The following table covers 12 crystals that contain osmium. The formation energy, net spin moment per atom and volume per atom given there were calculated in VASP with PBE+U. The mean atomic mass is simply derived from the formula and is not a calculated result.

```
crystal              mean atomic mass (u)  formation energy (eV/atom)  net moment per atom (μB)  volume per atom (Å³)
Gd2OsRe3 (P6_3/mmc)                177.23                      -0.144                     2.331                 18.84
Sr2FeOsO6 (I4/mmm)                  51.73                      -2.329                     0.000                 12.58
EuGa10Os2 (Cmcm)                    94.59                      -0.218                     0.000                 17.34
EuOs4B4 (P4_2/n)                   106.24                      -0.261                     0.720                 12.98
EuGa3Os (Pm-3m)                    110.27                      -0.251                     0.457                 18.88
Ba4VOs2O12 (R-3m)                   61.72                      -2.493                     0.047                 13.94
Eu2Fe3Os (P6_3/mmc)                110.28                       0.317                     1.130                 18.11
LiCoOsO4 (P4_122)                   45.73                      -1.603                     0.001                 10.98
CoOsO4 (C2/m)                       52.19                      -1.419                     0.440                 10.82
CrOsO5 (C2/c)                       46.03                      -1.583                     0.000                 16.00
Ca3MnOs2O9 (Cmcm)                   46.64                      -2.269                     0.000                 12.62
Ca2NiOsO6 (P2_1/c)                  42.51                      -2.270                     0.000                 11.69
```

Of the crystals in the table, EuGa3Os has the largest volume per atom, at 18.88 Å³, and CoOsO4 has the smallest volume per atom, at 10.82 Å³. Crystals with a larger volume per atom tend, on the whole, to have a higher mean atomic mass as well.

For CrOsO5 and CoOsO4 the tendency is reversed. The volume per atom is 16.00 Å³ for CrOsO5 and 10.82 Å³ for CoOsO4, while the mean atomic mass is 46.03 u and 52.19 u, so that the mean atomic mass of CrOsO5 is lower despite its larger volume per atom. The 7 crystals that contain oxygen have a mean volume per atom of 12.66 Å³, the others one of 17.23 Å³. The volume per atom is 18.84 Å³ for Gd2OsRe3 and 18.88 Å³ for EuGa3Os, practically the same. The mean atomic mass, by contrast, is 177.23 u and 110.27 u respectively.